This table covers 14 films that contain titanium. For each, the mean nearest-neighbour distance and surface energy were computed with PET-OMat-S. UPET 0.3.1 was used.

```
crystal,crystal structure,film,mean nearest-neighbour distance (Å),surface energy (J/m²)
TiO2(110),rutile,13.0 Å,1.879,0.340
TiZnO3(0001),R-3,4.6 Å,1.898,0.549
ZrTi2CN2(11-20),P3m1,7.7 Å,2.065,2.608
Ti2NbN3(010),Immm,6.5 Å,2.093,0.945
Hf3TiN2(010),Amm2,7.5 Å,2.154,2.047
Hf2TiCN2(010),Imm2,6.8 Å,2.190,1.272
TiRuSi(001),Pnma,10.9 Å,2.449,2.229
TiAs(11-20),P6_3/mmc,5.4 Å,2.469,1.328
TiTaSi4(100),Amm2,3.5 Å,2.479,1.938
TiTaCoRu(110),P4mm,8.7 Å,2.561,2.073
Ti2Si3Ge(100),C2,8.4 Å,2.564,1.623
Ti5Te2Se2(110),C2/m,10.0 Å,2.593,1.093
TiAl6Mo(010),C2/m,5.7 Å,2.654,1.776
TiGaSb(100),Fdd2,6.6 Å,2.702,1.086
```

No clear tendency links the surface energy to the mean nearest-neighbour distance in these data. At the top of the range in mean nearest-neighbour distance stands TiGaSb(100), with 2.702 Å. At the bottom stands TiO2(110), with 1.879 Å.